The following table covers 8 point defects in crystals that contain silicon. The maximum shift of a host atom, maximum atomic spin moment and gap between filled and empty levels given there were calculated in VASP with PBE.

| crystal | crystal structure | defect | max. shift of a host atom (Å) | max. spin moment of an atom (μB) | gap between filled and empty levels (eV) |
|---|---|---|---|---|---|
| Si3Sn2C5 | Cm | Sn vacancy (site 1 of 2), cell of 29 atoms | 0.19 | 0.357 | 0.058 |
| HfSi2SnO8 | I-4m2 | Si vacancy (site 2 of 2), cell of 35 atoms | 0.49 | 0.661 | 0.000 |
| Mg2SiO4 | spinel | Mg-on-Si antisite, cell of 56 atoms | 0.27 | 0.221 | 0.000 |
| Zr2SiGeO8 | I-4 | Zr vacancy (site 1 of 2), cell of 23 atoms | 0.47 | 0.631 | 0.000 |
| ScTaSi2O8 | I-4m2 | Ta vacancy, cell of 47 atoms | 0.32 | 0.348 | 0.000 |
| Hf3Si3N8 | R3 | N vacancy (next to 3 Si), cell of 27 atoms | 0.17 | 0.074 | 0.000 |
| SiO2 | P2_13 | Si vacancy (site 1 of 2), cell of 23 atoms | 0.53 | 0.711 | 0.000 |
| Zn2SiO4 | I-42d | Zn-on-Si antisite, cell of 28 atoms | 0.25 | 0.283 | 0.000 |

The largest maximum shift of a host atom belongs to the Si vacancy in SiO2 (0.53 Å), and the smallest maximum shift of a host atom to the N vacancy in Hf3Si3N8 (0.17 Å). There is a general tendency for the maximum shift of a host atom to be larger where the maximum atomic spin moment is larger. An exception can be seen in the Sn vacancy in Si3Sn2C5, whose maximum atomic spin moment (0.357 μB) is larger than that of the Mg-on-Si antisite in Mg2SiO4 (0.221 μB), while its maximum shift of a host atom (0.19 Å) is smaller than that of the Mg-on-Si antisite in Mg2SiO4 (0.27 Å).